# Calculated minimum direct gaps of crystals of three elements

The table below lists the minimum direct gaps of 9 crystals of three elements, calculated with HSE06 in VASP. Structural relaxation preceded the calculations and was done with PBE. Unlike the other columns, the mean atomic mass follows from the formula alone and was not calculated.

```
crystal  structure  minimum direct gap (eV)  mean atomic mass (u)
LaGaO3        R-3c                     5.19                    51
CdPbTe2       P3m1                     1.94                   144
NaCuCl2       P3m1                     2.81                    39
AlPO4         P2_1                     7.23                    20
Cd3Te2S      I-4m2                     1.35                   104
ScGaN2        P3m1                     3.30                    36
AgPO3        Fd-3m                     2.20                    37
NaHO        P4/nmm                     4.55                    13
Sc2GaN3       Immm                     2.86                    34
```

The minimum direct gap ranges from 1.35 eV for Cd3Te2S to 7.23 eV for AlPO4. Crystals with a higher mean atomic mass mostly have a smaller minimum direct gap.

Compared with Sc2GaN3, LaGaO3 has the higher mean atomic mass (51 u against 34 u), but its minimum direct gap, 5.19 eV, is larger than the 2.86 eV of Sc2GaN3. A mean minimum direct gap of 4.79 eV holds for the 4 crystals that contain oxygen, against 2.45 eV for all others.